We ran PBE+D3 calculations in VASP 6.6.1 for 7 crystals that contain tellurium, and the table gives their densities of states near the Fermi level. The geometries were taken from an earlier relaxation with PBE+D3(BJ). The column for mean atomic mass is taken from the formula, not from the calculations.

| crystal | mean atomic mass (u) | DOS within 0.2 eV of the Fermi level (states/eV per atom) |
|---|---|---|
| Ga2Hg2TeSe3 (P3m1) | 113 | 0.522 |
| Ga2Ag2TeSe3 (P3m1) | 90 | 0.469 |
| In2Te3 (R-3m) | 122 | 0.268 |
| In3Te4 (R-3m) | 122 | 0.239 |
| Na2Ga2TeSe3 (P3m1) | 69 | 0.204 |
| Bi4Te3O3 (C2) | 127 | 0.057 |
| GaTe (P6_3/mmc) | 99 | 0.016 |

The highest density of states near the Fermi level in the table belongs to Ga2Hg2TeSe3, at 0.522 states/eV per atom. At the other end is GaTe, with 0.016 states/eV per atom. The mean atomic masses do not follow the densities of states near the Fermi level in any recognisable pattern. The 3 crystals that contain selenium have a mean density of states near the Fermi level of 0.398 states/eV per atom. The others average 0.145 states/eV per atom.

Calculations of this kind do not show whether all of these crystals can be made, and some of them exist only on paper.